The table below gives the maximum atomic spin moment, gap between filled and empty levels, change in volume per atom and distance to the site's neighbours of 10 point defects in crystals that contain titanium, which I calculated with PBEsol in VASP 6.6.1.

```
crystal     crystal structure                      defect  max. spin moment of an atom (μB)  gap between filled and empty levels (eV)  change in volume (%)  mean distance to neighbours (Å)
BaTiO3                    R3m  In-doped, cell of 35 atoms                             0.059                                     0.000                 2.128                           2.1415
ZrHf2TiO8               P-42m   Y-doped, cell of 24 atoms                             0.082                                     0.000                 3.282                           2.3247
LiTi2InO6                  R3  Sn-doped, cell of 40 atoms                             0.181                                     0.000                 0.198                           2.1498
Sr3HfTi2O9               Cmmm  Bi-doped, cell of 30 atoms                             0.198                                     0.024                 5.279                           2.1718
TiZnO3                    R3c  Al-doped, cell of 40 atoms                             0.206                                     0.000                -0.854                           1.9304
HfTi2SiO8                  Pm                     6.25% F                             0.301                                     0.000                 1.555                           2.1634
TiO2                   P6_222   N-doped, cell of 27 atoms                             0.520                                     0.297                 0.831                           1.8877
ZrTiSi2O8                  Pm                     6.25% N                             0.527                                     0.656                 3.206                           1.7042
TiGeO4                   Cmmm                     12.5% N                             0.568                                     0.421                 2.118                           1.9765
Ba3TiFe2O9              P-3m1  Ga-doped, cell of 30 atoms                             3.941                                     0.049                 2.914                           2.0192
```

Crystals with a larger gap between filled and empty levels mostly have a larger maximum atomic spin moment as well. Bi-doped Sr3HfTi2O9 goes against this. Its gap between filled and empty levels is larger than that of HfTi2SiO8 with 6.25% F (0.024 eV against 0.000 eV), yet its maximum atomic spin moment is smaller (0.198 μB against 0.301 μB). ZrTiSi2O8 with 6.25% N and Ga-doped Ba3TiFe2O9 likewise go against the tendency. Although ZrTiSi2O8 with 6.25% N has the larger gap between filled and empty levels of the two, at 0.656 eV versus 0.049 eV for Ga-doped Ba3TiFe2O9, its maximum atomic spin moment of 0.527 μB is smaller than that of Ga-doped Ba3TiFe2O9, which is 3.941 μB.